Below are 6 crystals of space group Cc with their longitudinal speed of sound, band gap, mean nearest-neighbour distance and bulk modulus. The values come from PBEsol calculations in VASP.

| crystal | longitudinal speed of sound (km/s) | band gap (eV) | mean nearest-neighbour distance (Å) | bulk modulus (GPa) |
|---|---|---|---|---|
| Si3GeC2 | 9.00 | 0.000 | 1.9776 | 152 |
| Ti2N2O | 8.94 | 1.389 | 1.8799 | 232 |
| ZrSiN2O | 7.41 | 3.362 | 1.7313 | 131 |
| BaSeS | 3.46 | 0.934 | 2.5823 | 38 |
| GeO2 | 3.38 | 3.494 | 1.7463 | 25 |
| AlInSe3 | 3.20 | 1.098 | 2.4129 | 27 |

The bulk modulus and the longitudinal speed of sound tend to rise together. The tendency does not hold for Ti2N2O and Si3GeC2. Although Ti2N2O has the higher bulk modulus of the two (232 GPa, 152 GPa), its longitudinal speed of sound of 8.94 km/s is lower than the 9.00 km/s of Si3GeC2.